Table of bulk modulus, maximum zone-centre phonon frequency without LO shift and volume per atom for crystals that contain palladium

Ran 16 crystals that contain palladium in SevenNet 0.13.0 with SevenNet-l3i5. The table lists the resulting bulk modulus, maximum zone-centre phonon frequency without LO shift and volume per atom.

```
crystal      structure  bulk modulus (GPa)  max. phonon at Γ, no LO shift (cm⁻¹)  volume per atom (Å³)
Ni4Pd             C2/m                 191                                254.39                 11.88
Fe3Ni7PdPt        Pmmm                 210                                291.37                 11.89
Ni3Pd         P6_3/mmc                 190                                261.01                 12.11
Ni3Pd           P2_1/m                 183                                257.31                 12.12
NaScPd6O8         Pm-3                 147                                491.07                 12.13
Ni3Pd2PtSi2         Pm                 180                                359.45                 12.98
CoPdF4            Cmmm                 112                                462.10                 13.07
PdPt2Si3          P4mm                 183                                366.52                 14.79
PdIr3Si3Ge          Pm                 164                                395.67                 14.96
Pd4SiGe         Pmc2_1                 154                                389.91                 15.04
TiPd4Ge          P-6m2                 154                                219.77                 15.35
ZrPd6Mo           Pmm2                 177                                194.81                 16.01
PdPt3Si2Ge2         Pm                 141                                360.10                 16.17
HfPdSi2           Pmma                 119                                354.21                 16.55
In2NiPd         P2_1/m                 103                                189.01                 17.71
GaPd3BiS2         R-3m                  47                                306.56                 19.15
```

Volume per atom and bulk modulus tend to move in opposite directions here. There are exceptions. ZrPd6Mo and CoPdF4 go against this. Volume per atom: 16.01 Å³ for ZrPd6Mo, 13.07 Å³ for CoPdF4. Bulk modulus: 177 GPa for ZrPd6Mo, 112 GPa for CoPdF4. So ZrPd6Mo has the larger volume per atom but the higher bulk modulus. Mean bulk modulus for the 6 crystals that contain nickel: 176 GPa. For the rest: 140 GPa.